In what follows, 6 crystals of space group Imm2 that contain oxygen are compared by their lattice parameter b, minimum direct gap and lattice parameter a, all calculated with TPSS in VASP 6.6.1.

| crystal | b (Å) | minimum direct gap (eV) | a (Å) |
|---|---|---|---|
| Si2GeSnO8 | 6.34 | 2.67 | 6.1743 |
| SnSiO4 | 9.22 | 2.97 | 5.7440 |
| TiSiO4 | 9.66 | 3.87 | 5.6511 |
| SiGeO4 | 8.98 | 3.90 | 5.4772 |
| HfSiO4 | 9.96 | 5.13 | 5.8607 |
| SiCO4 | 7.63 | 5.87 | 4.8394 |

A larger minimum direct gap is, for the most part, accompanied by a smaller lattice parameter a. For HfSiO4, the minimum direct gap of 5.13 eV exceeds the 3.87 eV of TiSiO4, yet its lattice parameter a is larger, 5.8607 Å against 5.6511 Å, contrary to the trend. At the top of the range in lattice parameter a stands Si2GeSnO8 with 6.1743 Å, while SiCO4, with 4.8394 Å, sits at the bottom.